The density and volume per atom of 11 crystals of space group Pm-3m were calculated with PBE in VASP, and the results are collected in the following table. Unlike the other columns, the mean atomic mass needs no calculation of this kind, since it follows from the formula.

```json
[
  {"crystal": "RbMg3Zn", "density (g/cm³)": 2.47, "mean atomic mass (u)": 44.75, "volume per atom (Å³)": 30.04},
  {"crystal": "LiNb3P", "density (g/cm³)": 5.21, "mean atomic mass (u)": 63.33, "volume per atom (Å³)": 20.18},
  {"crystal": "Ta3GaC3", "density (g/cm³)": 12.33, "mean atomic mass (u)": 92.66, "volume per atom (Å³)": 12.48},
  {"crystal": "Tl3BiO4", "density (g/cm³)": 10.63, "mean atomic mass (u)": 110.76, "volume per atom (Å³)": 17.31},
  {"crystal": "ZrTa3N4", "density (g/cm³)": 12.85, "mean atomic mass (u)": 86.26, "volume per atom (Å³)": 11.15},
  {"crystal": "YSb3As4", "density (g/cm³)": 5.97, "mean atomic mass (u)": 94.23, "volume per atom (Å³)": 26.20},
  {"crystal": "Be3PdP3", "density (g/cm³)": 3.51, "mean atomic mass (u)": 32.34, "volume per atom (Å³)": 15.29},
  {"crystal": "Cu3Sn2", "density (g/cm³)": 6.21, "mean atomic mass (u)": 85.61, "volume per atom (Å³)": 22.88},
  {"crystal": "Sr3RhP", "density (g/cm³)": 3.84, "mean atomic mass (u)": 79.35, "volume per atom (Å³)": 34.28},
  {"crystal": "NaS6", "density (g/cm³)": 1.38, "mean atomic mass (u)": 30.76, "volume per atom (Å³)": 36.90},
  {"crystal": "Ba3CaNi", "density (g/cm³)": 2.98, "mean atomic mass (u)": 102.15, "volume per atom (Å³)": 56.89}
]
```

Of all the crystals in the table, ZrTa3N4 has the highest density, 12.85 g/cm³, and NaS6 the lowest, 1.38 g/cm³. As a rule, though not without exceptions, a higher density goes together with a smaller volume per atom in this table.

YSb3As4 and Be3PdP3 go against this tendency. YSb3As4 has the higher density (5.97 g/cm³ against 3.51 g/cm³), yet its volume per atom is larger: 26.20 Å³ against 15.29 Å³. The larger volume per atom of YSb3As4 would by itself lower its density, yet YSb3As4 is still denser than Be3PdP3. What makes the difference is that its atoms are heavier on average, 94.23 u against 32.34 u, and since density is mean atomic mass divided by volume per atom, this is enough to reverse the order.